**Table of lattice parameter a, Debye temperature and maximum zone-centre phonon frequency without LO shift for crystals with the rock-salt structure**

The lattice parameter a, Debye temperature and maximum zone-centre phonon frequency without LO shift reported here for 7 crystals with the rock-salt structure are calculated values. I obtained them with PET-OMAD-S, as implemented in UPET 0.3.1, and list them in the table.

```
crystal	a (Å)	elastic Debye temperature (K)	max. phonon at Γ, no LO shift (cm⁻¹)
ZnO	4.267	500.2	248.9
TaN	4.374	478.7	466.4
MgSe	5.447	382.1	188.4
RbCl	6.543	173.7	111.3
AgBr	5.676	139.4	89.4
TlBr	6.557	102.2	59.9
CsI	7.631	86.1	57.7
```

Of the crystals in the table, TaN has the highest maximum zone-centre phonon frequency without LO shift, 466.4 cm⁻¹, and CsI has the lowest, 57.7 cm⁻¹. As a rule, though not without exception, a crystal with a higher maximum zone-centre phonon frequency without LO shift also has a higher Debye temperature here. An exception is TaN: its maximum zone-centre phonon frequency without LO shift of 466.4 cm⁻¹ is higher than that of ZnO (248.9 cm⁻¹), but its Debye temperature is lower, 478.7 K compared with 500.2 K.